For 11 crystals of space group Imm2, the longitudinal speed of sound and maximum zone-centre phonon frequency without LO shift below were calculated with PBEsol using VASP.

| crystal | longitudinal speed of sound (km/s) | max. phonon at Γ, no LO shift (cm⁻¹) |
|---|---|---|
| CdHg4Se5 | 3.07 | 183.1 |
| Zn2HgSe2S | 3.91 | 273.7 |
| Al2GaBi2P | 3.92 | 411.6 |
| Ga2In3As5 | 4.31 | 249.2 |
| AlGa3InAs5 | 4.81 | 368.5 |
| AlCuPt | 4.83 | 286.2 |
| Si2Ge3Sn | 5.33 | 396.7 |
| Ta2SeC | 5.69 | 538.6 |
| Al3Ga2As3P2 | 5.92 | 427.6 |
| Al5As2P3 | 6.86 | 435.3 |
| Al3AsPN | 7.19 | 507.8 |

As a rule, the longitudinal speed of sound is higher where the maximum zone-centre phonon frequency without LO shift is higher. Against this, Al2GaBi2P has a higher maximum zone-centre phonon frequency without LO shift than AlCuPt (411.6 cm⁻¹ against 286.2 cm⁻¹) but a lower longitudinal speed of sound (3.92 km/s against 4.83 km/s).